We report here the volume per atom and density of 13 crystals that contain lanthanum, as calculated at the PBE level in GPAW. The column for mean atomic mass requires no calculation, since it is fixed by the formula of each crystal.

| crystal | structure | mean atomic mass (u) | volume per atom (Å³) | density (g/cm³) |
|---|---|---|---|---|
| LaCeBr6 | P-6 | 94.81 | 32.1 | 4.910 |
| LaYCl6 | P-6 | 55.06 | 25.7 | 3.557 |
| La2AlPtSn2 | Imm2 | 122.88 | 26.9 | 7.585 |
| La2Al8Fe | P4/mmm | 49.96 | 20.0 | 4.138 |
| KLaBrCl3 | R3m | 60.71 | 32.3 | 3.122 |
| LaCoTe | half-Heusler | 108.48 | 23.4 | 7.694 |
| La2AsN | P4/mmm | 91.69 | 24.7 | 6.153 |
| LaZrGa2Pb2 | Amm2 | 130.66 | 25.8 | 8.421 |
| LaRh3B | Pm-3m | 91.69 | 15.8 | 9.624 |
| LaPt5 | P6/mmm | 185.72 | 19.0 | 16.201 |
| LaAs | zinc blende | 106.92 | 39.5 | 4.496 |
| LaPd2Si3 | P6/mmm | 72.67 | 17.6 | 6.854 |
| KLaMgTeO6 | F-43m | 42.59 | 12.7 | 5.577 |

The highest density in the table is that of LaPt5 (16.201 g/cm³), and the lowest is that of KLaBrCl3 (3.122 g/cm³). The mean atomic mass and the density broadly increase together across the table.

The comparison of LaAs with LaPd2Si3 runs counter to this trend. Although LaAs has the higher mean atomic mass of the two (106.92 u against 72.67 u), its density is lower (4.496 g/cm³ against 6.854 g/cm³). The volume per atom of LaAs, 39.5 Å³, exceeds that of LaPd2Si3, 17.6 Å³, by enough to outweigh its heavier atoms, so LaAs is the less dense crystal.